The data set contains 10 single layers that contain selenium. For each, the band gap and mean nearest-neighbour distance were calculated with r2SCAN, using VASP.

\begin{tabular}{lrr}
\hline
crystal & band gap (eV) & mean nearest-neighbour distance (Å) \\
\hline
Ga3Se2S & 2.600 & 2.4072 \\
Re2SeS3 & 0.000 & 2.4081 \\
TiWSeS3 & 0.000 & 2.4299 \\
TaMoSeS3 & 0.000 & 2.4505 \\
W3TeSeS4 & 1.738 & 2.4531 \\
HfTaSe2S2 & 0.000 & 2.5288 \\
CdSe & 1.651 & 2.5545 \\
Al6Te5Se & 2.151 & 2.5777 \\
HfSn2Te4Se2 & 0.000 & 2.7983 \\
Bi2Sb2Te3Se3 & 0.618 & 2.9003 \\
\hline
\end{tabular}

No systematic connection between the mean nearest-neighbour distance and the band gap is apparent in these data. Ga3Se2S and Re2SeS3 have nearly the same mean nearest-neighbour distance (2.4072 Å and 2.4081 Å) but clearly different values of the band gap (2.600 eV and 0.000 eV).